## Band gaps for a set of crystals that contain sulfur

This table gathers calculated values of band gaps for 21 crystals that contain sulfur. The calculations used HSE06 and were run in VASP. Structural relaxation was done separately, with PBE. We list the mean atomic mass for reference. It follows from the formula.

| crystal | structure | band gap (eV) | mean atomic mass (u) |
|---|---|---|---|
| Sc4S3O3 | R32 | 2.5 | 32.4 |
| TiPbSO2 | P4/mmm | 0.9 | 63.8 |
| Ca3GeS | Pm-3m | 0.4 | 45.0 |
| Zn2Cd2TeS3 | P3m1 | 0.4 | 72.4 |
| CdPbTeS | R3m | 1.5 | 119.8 |
| BaSr3S4 | Pm-3m | 3.3 | 66.1 |
| KInSO | Pmm2 | 1.2 | 50.5 |
| Hf2Si2SeS | P4mm | 0.0 | 87.4 |
| Zn4Te3S | P-43m | 1.9 | 84.5 |
| ScAl3Ga4S12 | R3 | 2.2 | 39.5 |
| SnPbSeS | R3m | 0.4 | 109.2 |
| Be4TeS7 | F-43m | 0.0 | 32.3 |
| Sn5Se2S3 | Imm2 | 0.3 | 84.8 |
| Ag3PS4 | I-42m | 2.1 | 60.4 |
| HfSO | P2_13 | 4.0 | 75.5 |
| Co2CuS4 | spinel | 0.0 | 44.2 |
| CaS | rock salt | 3.5 | 36.1 |
| Zn4TeS3 | P-43m | 2.2 | 60.7 |
| LiTaS2 | P6_3/mmc | 0.6 | 63.0 |
| CuAg3SO | R3m | 1.8 | 72.5 |
| Zr2TiSnS8 | C2/m | 1.1 | 50.5 |

Sc4S3O3 and Be4TeS7 have nearly the same mean atomic mass (32.4 u and 32.3 u) but clearly different band gaps (2.5 eV and 0.0 eV). Across these crystals, the mean atomic mass gives little guide to the band gap. On average, the band gap is 0.2 eV for the 3 crystals that contain selenium and 1.6 eV for the others.